In the table that follows, 6 crystals of three elements are listed together with their effective hole mass, band gap and effective electron mass, as calculated with revPBE+D3 in SIESTA 5.4.2. All calculations were performed on structures that had been relaxed with PBE beforehand. The column of mean atomic masses is derived from the formulae and does not depend on the calculations.

| crystal | hole mass (mₑ) | band gap (eV) | mean atomic mass (u) | electron mass (mₑ) |
|---|---|---|---|---|
| AlGa5As6 (Cm) | 0.093 | 0.586 | 69 | 0.037 |
| GaAlSb2 (Cm) | 0.108 | 0.457 | 85 | 0.053 |
| GaAlAs2 (Cm) | 0.189 | 1.059 | 62 | 0.088 |
| GeSnO4 (P2_1/c) | 1.574 | 0.584 | 43 | 0.170 |
| GeSnO4 (Pmn2_1) | 1.510 | 0.642 | 43 | 0.171 |
| GaAlN2 (Cm) | 0.647 | 2.920 | 31 | 0.242 |

Among the crystals listed, GeSnO4 (P2_1/c) has the largest effective hole mass, at 1.574 mₑ, whereas the smallest effective hole mass, 0.093 mₑ, belongs to AlGa5As6. The effective hole mass and the effective electron mass are broadly related in the same sense, a larger effective hole mass usually going with a larger effective electron mass. The tendency does not hold for GeSnO4 (P2_1/c) and GaAlN2. Here GeSnO4 (P2_1/c) has the larger effective hole mass (1.574 mₑ, against 0.647 mₑ for GaAlN2), but its effective electron mass, 0.170 mₑ, is smaller than the 0.242 mₑ found for GaAlN2.